Calculated outward shift of the neighbours, defect formation energy and maximum shift of a host atom for 10 silicon vacancies in crystals that contain tin. Method: PET-OMat-S. Code: UPET.

| crystal | crystal structure | defect | mean outward shift of neighbours (Å) | defect formation energy (eV) | max. shift of a host atom (Å) |
|---|---|---|---|---|---|
| Si6Ge5Sn | P3m1 | Si vacancy (site 2 of 6), cell of 35 atoms | −0.54 | 0.244 | 1.972 |
| Si3Sn | P-6m2 | Si vacancy (next to 1 Si and 3 Sn), cell of 31 atoms | −0.27 | 1.234 | 0.412 |
| SiSn | P3m1 | Si vacancy (site 2 of 3), cell of 23 atoms | −0.20 | 1.388 | 0.428 |
| Si3Ge2Sn | P3m1 | Si vacancy (next to 1 Si and 3 Sn), cell of 23 atoms | −0.28 | 1.403 | 0.792 |
| Si4GeSn3 | P-43m | Si vacancy, cell of 31 atoms | −0.27 | 1.560 | 0.323 |
| Si5GeSn2 | Cm | Si vacancy (site 3 of 3), cell of 31 atoms | −0.30 | 1.653 | 0.678 |
| Si11Sn | P-4m2 | Si vacancy (site 6 of 6), cell of 23 atoms | −0.17 | 3.389 | 0.910 |
| Si5SnC6 | P3m1 | Si vacancy (site 2 of 5), cell of 35 atoms | 0.33 | 6.946 | 0.373 |
| Si4SnC5 | P3m1 | Si vacancy (site 3 of 4), cell of 29 atoms | 0.27 | 7.126 | 0.398 |
| Si3GeSn2N8 | Pm | Si vacancy (site 3 of 3), cell of 27 atoms | 0.44 | 9.365 | 0.980 |

Crystals with a higher defect formation energy mostly have a larger outward shift of the neighbours too. Not without exceptions. Compare the Si vacancy in Si5GeSn2 and the Si vacancy in SiSn. The Si vacancy in Si5GeSn2 has the higher defect formation energy, 1.653 eV against 1.388 eV. But its outward shift of the neighbours is smaller, −0.30 Å against −0.20 Å. Outward shift of the neighbours runs from −0.54 Å for the Si vacancy in Si6Ge5Sn up to 0.44 Å for the Si vacancy in Si3GeSn2N8.

All defects here are neutral. Energies refer to exchange of atoms with the pure elements.